**Transverse speed of sound, mean nearest-neighbour distance and longitudinal speed of sound for a set of crystals of four elements**

Each row gives the calculated transverse speed of sound, mean nearest-neighbour distance and longitudinal speed of sound of one of 6 crystals of four elements (r2SCAN+rVV10, the unnamed code).

```
crystal,structure,transverse speed of sound (km/s),mean nearest-neighbour distance (Å),longitudinal speed of sound (km/s)
LuSc3Au4Sn4,P-43m,2.32,2.792,4.232
Y4NiPt3Sb4,P-43m,2.50,2.785,4.511
HfTiPb2O6,P4mm,2.50,2.041,4.793
HfGeSn2O8,Pm,2.65,1.974,6.080
YGaInN3,P3m1,3.19,2.269,6.325
Al2Ga3InN6,P31m,4.40,1.926,7.804
```

The mean nearest-neighbour distance is largest for LuSc3Au4Sn4, at 2.792 Å, and smallest for Al2Ga3InN6, at 1.926 Å. Broadly, longitudinal speed of sound and mean nearest-neighbour distance run opposite, so a higher longitudinal speed of sound usually means a smaller mean nearest-neighbour distance. YGaInN3 goes against this: its longitudinal speed of sound is higher than that of HfTiPb2O6 (6.325 km/s against 4.793 km/s), yet its mean nearest-neighbour distance is larger (2.269 Å against 2.041 Å). Whether every crystal here can be made is not shown by such calculations, and some exist only on paper.